We calculated the band gap and volume per atom of 14 crystals that contain indium with PBE+D3(BJ) in SIESTA 5.4.2, and the table collects the results.

```
crystal         structure  band gap (eV)  volume per atom (Å³)
GaIn3Sb2As2          Pmm2           0.00                  30.7
InSb             wurtzite           0.00                  35.5
In4SbAsP2           P-42m           0.00                  29.1
GaInAsN        I2_12_12_1           0.00                  19.3
AlGaIn2Sb2As2        Pmm2           0.00                  29.1
GaInSb2              P3m1           0.00                  32.4
Ga2InSbAs2           P3m1           0.00                  27.4
Ga3InTe4             P3m1           0.24                  31.1
InS                 P-6m2           0.69                  26.4
AlGa3In2P6           P3m1           0.89                  22.4
ZnIn2Se4              I-4           0.97                  27.0
GaIn3O6                R3           1.11                  12.3
GaInO3                R-3           1.37                  11.6
Ga3InO6                R3           1.77                  10.8
```

The volume per atom and the band gap tend to move in opposite directions: a larger volume per atom usually means a smaller band gap. For Ga3InTe4 and GaInAsN, the volume per atom is 31.1 Å³ and 19.3 Å³, and the band gap is 0.24 eV and 0.00 eV. Here the crystal with the larger volume per atom has the larger band gap, against the tendency. Band gaps calculated with PBE+D3(BJ) are usually smaller than measured ones.